This table reports the bulk modulus and mean nearest-neighbour distance of 13 crystals with the cubic Laves structure, calculated with PBEsol using VASP. Unlike the other columns, the mean atomic mass comes from the formula alone, not from the calculations.

```
crystal	bulk modulus (GPa)	mean atomic mass (u)	mean nearest-neighbour distance (Å)
BaAl2	46.76	64	3.138
ZrCr2	194.27	65	2.635
LuRh2	184.27	127	2.757
SrAl2	51.67	47	3.067
MgCu2	104.90	50	2.596
CaIr2	186.36	142	2.801
NbW2	262.04	154	2.782
CaAl2	59.27	31	2.972
NaAu2	87.78	139	2.915
NaAs2	55.62	58	2.985
KAs2	48.16	63	3.080
NaSb2	41.73	89	3.330
LuNi2	144.92	97	2.606
```

The smallest mean nearest-neighbour distance is found for MgCu2 (2.596 Å), the largest mean nearest-neighbour distance for NaSb2 (3.330 Å). There is a general tendency for the mean nearest-neighbour distance to be smaller where the bulk modulus is higher. An exception is NbW2: its bulk modulus (262.04 GPa) is higher than that of MgCu2 (104.90 GPa), yet its mean nearest-neighbour distance, 2.782 Å, is larger than that of MgCu2 (2.596 Å). The series CaAl2 2.972 Å, SrAl2 3.067 Å, BaAl2 3.138 Å shows a steady rise of the mean nearest-neighbour distance as one element is exchanged for those below it in its group.